Listed are 9 point defects in crystals that contain nitrogen and their defect formation energy and density of states near the Fermi level. The calculations used PBEsol and were carried out in Quantum ESPRESSO.

```
crystal    crystal structure                                                     defect  defect formation energy (eV)  DOS within 0.4 eV of the Fermi level (states/eV per atom)
ScZr2InN4                R3m                 Zr vacancy (site 2 of 2), cell of 31 atoms                           3.9                                                      0.129
ZrHfCN                P4/mmm                                N vacancy, cell of 31 atoms                           3.8                                                      0.231
ZrTi2N3                P-3m1                               Zr vacancy, cell of 23 atoms                           3.2                                                      0.351
Hf3CN2                P2_1/m                                C vacancy, cell of 23 atoms                           2.0                                                      0.269
ZrWN2                  P-6m2         N vacancy (next to 2 W and 3 Zr), cell of 31 atoms                           1.8                                                      0.374
GaInAsN                 P3m1                          Cu interstitial, cell of 37 atoms                           1.6                                                      0.099
HfTi3C2N2             P4/mmm  Hf-on-Ti antisite (next to 4 C and 2 N), cell of 32 atoms                           0.0                                                      0.295
ZrHfN2                P4/nmm                        Zr-on-Hf antisite, cell of 32 atoms                           0.0                                                      0.304
ZrN                NiAs type                           O interstitial, cell of 37 atoms                          -0.6                                                      0.254
```

The defect formation energy is highest for the Zr vacancy in ScZr2InN4, at 3.9 eV, and lowest for the O interstitial in ZrN, at -0.6 eV. Knowing the defect formation energy of a crystal here says little about its density of states near the Fermi level. The defects are neutral. Their energies are for atoms exchanged with the pure elements.